Calculated values of surface energy and electron affinity for 14 films with (001) faces are collected in the table. The calculations used PBEsol in VASP 6.6.1.

```
crystal         crystal structure    film  surface energy (J/m²)  electron affinity (eV)
PbTe(001)               rock salt   6.4 Å                    0.2                   3.362
TaCuS3(001)                  Pnma   5.8 Å                    0.2                   5.091
PbSe(001)               rock salt   9.1 Å                    0.3                   3.777
InSb(001)                    Pa-3   4.0 Å                    0.3                   3.788
BaSe(001)               rock salt   9.8 Å                    0.3                   2.452
SrF2(001)                    Pnma  11.1 Å                    0.5                   1.029
Cu2S(001)                P4_32_12   7.8 Å                    0.6                   3.752
Sr2TiO4(001)               I4/mmm   6.3 Å                    0.7                   2.156
SrCuO2(001)                  Cmcm   3.9 Å                    0.9                   3.815
GeSnO4(001)                P2_1/c   4.9 Å                    1.3                   6.326
MgTi2O5(001)                 Cmcm   5.0 Å                    1.4                   3.255
Ir2SbAsS2(001)               P2_1  11.8 Å                    1.4                   4.602
AlGaInN3(001)                P2_1   4.9 Å                    2.1                   4.586
ZrNF(001)                  P2_1/c  10.6 Å                    2.1                   1.466
```

In this table the electron affinity and the surface energy show no clear relation.